This table collects the density of states near the Fermi level and work function of 8 films with (100) faces. The values come from HSEsol calculations carried out in the unnamed code. All structures had been relaxed with r2SCAN before these calculations.

| crystal | crystal structure | film | DOS within 0.2 eV of the Fermi level (states/eV per atom) | work function (eV) |
|---|---|---|---|---|
| Ti2In5(100) | P4/mbm | 5.0 Å | 0.96 | 4.012 |
| Nb8In(100) | I4/mmm | 19.7 Å | 0.83 | 3.914 |
| Nb2Ni(100) | I4/mcm | 12.3 Å | 0.80 | 3.635 |
| Ta2Ni3(100) | P4/nmm | 9.4 Å | 0.54 | 4.303 |
| InSnBi(100) | I4mm | 3.6 Å | 0.47 | 4.102 |
| CrAl(100) | P4/nmm | 11.9 Å | 0.41 | 4.272 |
| BaPt4Si4(100) | I4/m | 16.9 Å | 0.22 | 4.211 |
| Ca2CuO3(100) | Immm | 6.5 Å | 0.22 | 2.785 |

No crystal in the table exceeds the work function of Ta2Ni3(100), which is 4.303 eV. None falls below that of Ca2CuO3(100), which is 2.785 eV. Within this set, the work function does not follow the density of states near the Fermi level in any recognizable way.